### Lattice parameter a and lattice parameter b in crystals of space group P2/m that contain carbon

The table below lists the lattice parameter a and lattice parameter b of 9 crystals of space group P2/m that contain carbon. I calculated all values with PET-OMat-S in UPET 0.3.1.

```
crystal     a (Å)  b (Å)
Nb6P5C      6.225  3.465
Hf2TiC3     5.576  3.226
CrMoTe2C2   5.528  3.154
Hf2VC3      5.508  3.191
Ti3TaNb2C6  5.411  3.128
CrMoSe2C2   5.097  3.067
SrNb2C2     5.015  3.227
TaNbC       4.992  3.128
GaAgB4C4    4.724  2.774
```

Nb6P5C has the largest lattice parameter b here (3.465 Å), while GaAgB4C4 sits at the other end with 2.774 Å. Crystals with a larger lattice parameter a mostly turn out to have a larger lattice parameter b as well. CrMoTe2C2 and SrNb2C2 break the pattern. With 5.528 Å, CrMoTe2C2 has the larger lattice parameter a (against 5.015 Å for SrNb2C2), while its lattice parameter b of 3.154 Å is smaller than the 3.227 Å of SrNb2C2. The 4 crystals that contain niobium average 3.237 Å in lattice parameter b. The remaining ones average 3.082 Å.